Single layers: effective electron mass and minimum direct gap

We used CP2K with PBE to calculate the effective electron mass and minimum direct gap of 8 single layers. The table shows the values. Structural relaxation had been done with PBEsol before these calculations.

<table>
<tr><th>crystal</th><th>electron mass (mₑ)</th><th>minimum direct gap (eV)</th></tr>
<tr><td>Bi4Se5S</td><td>0.12</td><td>1.292</td></tr>
<tr><td>Sb4Se5S</td><td>0.12</td><td>0.886</td></tr>
<tr><td>SbCl3</td><td>0.73</td><td>2.846</td></tr>
<tr><td>AsCl3</td><td>0.68</td><td>3.207</td></tr>
<tr><td>As4Se5S</td><td>0.11</td><td>1.123</td></tr>
<tr><td>BiSbTe3</td><td>0.10</td><td>1.073</td></tr>
<tr><td>BiCl3</td><td>0.74</td><td>3.420</td></tr>
<tr><td>InCl3</td><td>0.77</td><td>4.005</td></tr>
</table>

There is a tendency for the effective electron mass to increase with the minimum direct gap. An exception is As4Se5S. Its minimum direct gap is larger than that of Sb4Se5S (1.123 eV against 0.886 eV), but its effective electron mass is smaller: 0.11 mₑ against 0.12 mₑ. The minimum direct gap is largest for InCl3 and smallest for Sb4Se5S. The 4 crystals that contain chlorine have a mean minimum direct gap of 3.369 eV. The others have a mean of 1.093 eV.